Listed here are 15 crystals that contain aluminium with their longitudinal speed of sound and shear modulus, all calculated with SevenNet-0+D3(BJ) using SevenNet.

| crystal | longitudinal speed of sound (km/s) | shear modulus (GPa) |
|---|---|---|
| MgZnAl4O8 (F-43m) | 8.74 | 90 |
| Al3Ga4As7 (P1) | 4.85 | 30 |
| Al2GaInO6 (Cm) | 6.77 | 60 |
| Al5Sb4As (Imm2) | 4.48 | 19 |
| Al2InN3 (Immm) | 7.79 | 123 |
| Al2Ga2SbAs3 (R3m) | 4.42 | 23 |
| Al4SnPbO8 (Pm) | 4.77 | 34 |
| Al2AsP (R3m) | 6.50 | 33 |
| AlInCu2O4 (C2/m) | 5.99 | 46 |
| LuAl2GaO6 (C2/m) | 6.65 | 76 |
| Sc2AlGaO6 (Cm) | 7.65 | 66 |
| CdAl2O4 (spinel) | 7.06 | 55 |
| AlGa4N5 (R3m) | 7.53 | 91 |
| AlGaBP3 (Pm) | 6.64 | 35 |
| AlGaCu2O4 (C2/m) | 6.60 | 58 |

On the whole, a higher longitudinal speed of sound goes with a higher shear modulus. One departure from the tendency involves CdAl2O4 and LuAl2GaO6. Although CdAl2O4 has the higher longitudinal speed of sound of the two, at 7.06 km/s against 6.65 km/s, its shear modulus of 55 GPa is lower than the 76 GPa of LuAl2GaO6. With longitudinal speeds of sound of 7.79 km/s and 7.65 km/s, Al2InN3 and Sc2AlGaO6 are hardly distinguishable by longitudinal speed of sound, yet the shear modulus is 123 GPa for the one and 66 GPa for the other. The highest longitudinal speed of sound in the table belongs to MgZnAl4O8, at 8.74 km/s, and the lowest to Al2Ga2SbAs3, at 4.42 km/s. The mean longitudinal speed of sound is 5.06 km/s for the 4 crystals that contain arsenic and 6.93 km/s for the remainder.